The table below holds 12 single layers. Its columns give the energy above the bulk and band gap. The values come from calculations with rev-vdW-DF2 in Quantum ESPRESSO.

| crystal | energy above the bulk (J/m²) | band gap (eV) |
|---|---|---|
| TiPbCl6 | 0.19 | 2.04 |
| Ga2InSe3 | 0.25 | 1.55 |
| LuTlPI | 0.26 | 2.19 |
| ZnSnSeS | 0.26 | 1.76 |
| Ge2BiSbS5 | 0.31 | 0.72 |
| BiSbTeSe2 | 0.32 | 0.90 |
| Sb4Te5Se | 0.35 | 0.62 |
| Mo2SeS3 | 0.37 | 1.67 |
| SnPbSe3 | 0.38 | 0.00 |
| WMoTeS3 | 0.38 | 1.40 |
| GaGeSbTe4 | 0.40 | 0.00 |
| VWS4 | 0.43 | 0.00 |

Look at the energy above the bulk and the band gap side by side. Where the energy above the bulk is higher, the band gap is mostly smaller. Mo2SeS3 and Ge2BiSbS5 do not fit the tendency. Mo2SeS3 has a higher energy above the bulk (0.37 J/m², against 0.31 J/m² for Ge2BiSbS5). Its band gap is larger all the same (1.67 eV, against 0.72 eV).